## Films with (001) faces that contain silicon compared by surface energy, density of states near the Fermi level and work function

For 13 films with (001) faces that contain silicon, we calculated surface energy, density of states near the Fermi level and work function with PBE, using VASP. The results are given in the following table.

| crystal | crystal structure | film | surface energy (J/m²) | DOS within 0.2 eV of the Fermi level (states/eV per atom) | work function (eV) |
|---|---|---|---|---|---|
| NbV2Si6(001) | C222 | 6.5 Å | 2.192 | 1.0 | 4.2 |
| BaSi(001) | Cmcm | 10.4 Å | 0.515 | 0.7 | 2.5 |
| MnSi(001) | P2_13 | 4.5 Å | 2.016 | 0.6 | 4.4 |
| Ta3Si5Ge(001) | C2 | 13.3 Å | 2.347 | 0.6 | 4.3 |
| TiSiGe(001) | P2/c | 9.1 Å | 1.595 | 0.6 | 4.7 |
| ZrSi2(001) | Cmcm | 3.7 Å | 1.551 | 0.6 | 4.2 |
| W2MoSi6(001) | Fmmm | 13.7 Å | 2.287 | 0.4 | 4.3 |
| WSiGe(001) | C2/m | 18.3 Å | 1.233 | 0.4 | 4.8 |
| PtSi(001) | Pnma | 14.9 Å | 1.439 | 0.4 | 4.7 |
| MoSi2(001) | I4/mmm | 11.8 Å | 2.312 | 0.4 | 4.5 |
| RhSi(001) | P2_1/c | 10.2 Å | 1.485 | 0.3 | 4.6 |
| ZrSi(001) | Cmcm | 9.4 Å | 1.759 | 0.3 | 3.6 |
| HfTiSi4(001) | C2/m | 14.5 Å | 1.494 | 0.2 | 4.2 |

The highest surface energy in the table belongs to Ta3Si5Ge(001), at 2.347 J/m², and the lowest to BaSi(001), at 0.515 J/m². Comparing the density of states near the Fermi level with the surface energy across the table reveals no consistent pattern.